The following values are calculated, not measured: density of states near the Fermi level, surface energy and work function for 7 films that contain sulfur, obtained with PBEsol in VASP 6.6.1.

| crystal | crystal structure | film | DOS within 0.2 eV of the Fermi level (states/eV per atom) | surface energy (J/m²) | work function (eV) |
|---|---|---|---|---|---|
| V2SeS(100) | Pmmn | 9.6 Å | 1.002 | 1.161 | 4.304 |
| TlNi2S2(100) | I4/mmm | 7.4 Å | 0.975 | 0.515 | 4.636 |
| InAgTeS(11-20) | R3m | 5.9 Å | 0.627 | 0.539 | 4.761 |
| PtReTe2S2(110) | Imm2 | 10.2 Å | 0.379 | 0.445 | 5.029 |
| PdS(11-20) | NiAs type | 9.0 Å | 0.558 | 0.628 | 5.160 |
| NiS(001) | rock salt | 9.3 Å | 0.882 | 0.553 | 5.198 |
| Ni3S2(0001) | R32 | 4.7 Å | 1.248 | 1.538 | 5.351 |

Of the crystals listed, Ni3S2(0001) has the highest density of states near the Fermi level, at 1.248 states/eV per atom, while PtReTe2S2(110) has the lowest, at 0.379 states/eV per atom. On the whole, the surface energy follows the density of states near the Fermi level: where the density of states near the Fermi level is higher, the surface energy is usually higher too. An exception is TlNi2S2(100): its density of states near the Fermi level (0.975 states/eV per atom) is higher than that of PdS(11-20) (0.558 states/eV per atom), yet its surface energy (0.515 J/m²) is lower than that of PdS(11-20) (0.628 J/m²). The 3 crystals that contain nickel have a mean density of states near the Fermi level of 1.035 states/eV per atom, against 0.641 states/eV per atom for the others.